## Calculated values of volume per atom and net spin moment per atom for crystals that contain manganese

For 16 crystals that contain manganese, I calculated the volume per atom and net spin moment per atom with PBE as implemented in VASP. The results are collected in the following table. The mean atomic mass follows from the formula alone and is not a result of the calculations.

| crystal | mean atomic mass (u) | volume per atom (Å³) | net moment per atom (μB) |
|---|---|---|---|
| Ti2Mn2GaC3 (P6_3/mmc) | 38.92 | 10.7 | 0.42 |
| Mn3Cr3P2 (C2) | 47.84 | 11.2 | 0.00 |
| CaMn9Si2 (I4_1/amd) | 49.22 | 12.7 | 0.72 |
| MnNi2Si (Heusler) | 50.10 | 11.5 | 0.95 |
| ScMnCr (Amm2) | 50.63 | 14.4 | 0.00 |
| LaMn12Be (Fm-3c) | 57.66 | 12.3 | 0.00 |
| MnCdS2 (P-3m1) | 57.87 | 19.3 | 1.25 |
| Lu3Mn2C6 (P6_3/m) | 64.26 | 12.2 | 0.18 |
| MnFe3Ni2Pd2 (P4mm) | 69.09 | 12.9 | 1.76 |
| Sr2MnZnAs3 (C2/m) | 74.33 | 24.7 | 0.57 |
| Mn3IrSi (P2_12_12_1) | 77.02 | 13.3 | 0.00 |
| Ba3Mn4Ge16 (I4/mmm) | 77.99 | 21.1 | 0.37 |
| ZrMnMo (Amm2) | 80.70 | 16.5 | 0.00 |
| Ta2VMn3Ga3 (Ima2) | 87.42 | 14.5 | 0.44 |
| HfMnIr2B2 (P-62m) | 106.58 | 12.0 | 0.34 |
| Ba3MnAg10 (Immm) | 110.40 | 25.0 | 0.00 |

I could not identify a clear trend linking the net spin moments per atom to the mean atomic masses in this set.